Table of bulk modulus and Grüneisen parameter for crystals that contain nickel

For 12 crystals that contain nickel, the table gives the bulk modulus and Grüneisen parameter as calculated with PBEsol in VASP.

```
crystal      structure  bulk modulus (GPa)  Grüneisen parameter at 300 K
NiAs         NiAs type              154.59                          1.97
ScHfNi4Si4        Cmmm              173.74                          1.74
TiAlNi2        Heusler              179.99                          1.88
MgNi2Sn        Heusler              129.50                          2.15
Ni4W              I4/m              264.23                          1.92
NiBi         NiAs type              105.67                          1.98
ZnNiCu2         P4/mmm              168.66                          2.00
Ni3O2             R-3m              100.94                          0.87
ZrHfNi4Si4        Cmmm              188.91                          1.74
Sc2NiPd        Heusler              121.78                          1.88
Sc2NiPdSb2       P-4m2              112.91                          1.66
NiMo3       Cu3Au type              263.34                          2.09
```

The highest bulk modulus belongs to Ni4W (264.23 GPa), the lowest bulk modulus to Ni3O2 (100.94 GPa). Sorting by the Grüneisen parameter does not give any clear pattern in the bulk modulus.